## Table of distance to the site's neighbours, substitution energy and change in volume per atom for point defects in crystals that contain copper

Using UPET with PET-OMAD-S, the distance to the site's neighbours, substitution energy and change in volume per atom were computed for 14 point defects in crystals that contain copper. The table below summarises the results.

```
crystal     crystal structure                      defect  mean distance to neighbours (Å)  substitution energy (eV)  change in volume (%)
Al8Cu2PtIr               C222  Si-doped, cell of 36 atoms                            2.937                     0.155                 −0.44
AlCu3Ag3Sn                 Pm  Pd-doped, cell of 32 atoms                            2.808                    −0.937                  0.40
ZnCu2GeTe4                I-4  In-doped, cell of 40 atoms                            2.785                    −0.626                  0.74
TaAl5CuMo              P4/mmm  Ge-doped, cell of 32 atoms                            2.780                     0.087                 −0.18
Al3Cu2Ir                 Cmmm  Ge-doped, cell of 24 atoms                            2.769                     1.306                  0.65
Ti2Cu                  I4/mmm  Mo-doped, cell of 27 atoms                            2.766                     0.665                 −0.62
Cu2ZnSnSe4                I-4  Lu-doped, cell of 32 atoms                            2.641                    −2.029                  0.26
CaCuO2                 P4/mmm  Ag-doped, cell of 32 atoms                            2.596                     6.588                  0.34
Cu3AsS4                Pmn2_1  Br-doped, cell of 32 atoms                            2.592                     0.077                  2.03
Li2Cu2TeSe               P4mm  As-doped, cell of 24 atoms                            2.587                     0.362                 −2.87
Cu3BiSe4                I-42m  Zr-doped, cell of 32 atoms                            2.560                    −2.381                 −1.14
ZnCu                CsCl type  Li-doped, cell of 32 atoms                            2.523                    −0.008                 −0.27
GaCuS2                  I-42d  Hg-doped, cell of 32 atoms                            2.509                     1.309                  2.62
NaCuO2                   C2/m  Li-doped, cell of 48 atoms                            2.255                    −0.275                 −1.78
```

Of the crystals in the table, Hg-doped GaCuS2 had the largest change in volume per atom, at 2.62 %, and As-doped Li2Cu2TeSe the smallest, at −2.87 %. The distance to the site's neighbours and the change in volume per atom did not appear to be related in any clear way for these crystals.